For 11 crystals of three elements, density of states near the Fermi level and Fermi velocity were calculated with RPBE in Quantum ESPRESSO 7.5 and are given in the table. The crystal structures had been relaxed with PBE beforehand.

| crystal | structure | DOS within 0.2 eV of the Fermi level (states/eV per atom) | mean Fermi velocity (×10⁵ m/s) |
|---|---|---|---|
| CoBC | P-6m2 | 1.0 | 1.872 |
| VNiPd | Imm2 | 0.9 | 3.261 |
| Mn2NCl | P3m1 | 0.8 | 1.843 |
| Mn2ZnPd | P4/mmm | 0.6 | 4.900 |
| LiIn2Ru | Heusler | 0.5 | 6.325 |
| LaMgHg2 | Heusler | 0.5 | 7.192 |
| LiZn2Ru | Heusler | 0.4 | 5.329 |
| LiGa2Ru | Heusler | 0.4 | 6.989 |
| LaInAg2 | Heusler | 0.4 | 6.215 |
| CuSbSe2 | R3m | 0.4 | 3.266 |
| ZnCu2Ag | Heusler | 0.3 | 12.187 |

- The highest density of states near the Fermi level was found for CoBC, at 1.0 states/eV per atom. The lowest density of states near the Fermi level was that of ZnCu2Ag, at 0.3 states/eV per atom.
- Where the Fermi velocity was higher, the density of states near the Fermi level was mostly lower.
- Against this tendency, LiIn2Ru had a higher Fermi velocity than CuSbSe2 (6.325 ×10⁵ m/s and 3.266 ×10⁵ m/s) but a higher density of states near the Fermi level (0.5 states/eV per atom and 0.4 states/eV per atom).
- A similar Fermi velocity (3.261 ×10⁵ m/s for VNiPd, 3.266 ×10⁵ m/s for CuSbSe2) did not mean a similar density of states near the Fermi level, which came out as 0.9 states/eV per atom and 0.4 states/eV per atom.